We calculated the work function and density of states near the Fermi level of 8 films with (101) faces with LDA, using VASP, and collect the values below. All crystals entered the calculations in structures previously relaxed with r2SCAN.

<table>
<tr><th>crystal</th><th>crystal structure</th><th>film</th><th>work function (eV)</th><th>DOS within 0.2 eV of the Fermi level (states/eV per atom)</th></tr>
<tr><td>Zr2Fe(101)</td><td>I4/mcm</td><td>10.4 Å</td><td>4.0</td><td>1.3</td></tr>
<tr><td>CrAl(101)</td><td>P4/nmm</td><td>10.6 Å</td><td>4.1</td><td>0.7</td></tr>
<tr><td>Mg2TaPt3(101)</td><td>P4/mmm</td><td>11.1 Å</td><td>4.5</td><td>0.5</td></tr>
<tr><td>Al2Cu(101)</td><td>I4/mcm</td><td>3.8 Å</td><td>4.6</td><td>0.5</td></tr>
<tr><td>NiMo2(101)</td><td>I4/mcm</td><td>5.5 Å</td><td>4.8</td><td>1.1</td></tr>
<tr><td>NbRh(101)</td><td>P4/mmm</td><td>9.1 Å</td><td>4.9</td><td>1.0</td></tr>
<tr><td>IrO2(101)</td><td>rutile</td><td>5.2 Å</td><td>5.6</td><td>0.7</td></tr>
<tr><td>CuO(101)</td><td>P4_2/mmc</td><td>7.6 Å</td><td>5.8</td><td>0.7</td></tr>
</table>

The density of states near the Fermi level and the work function show no clear relation in this table.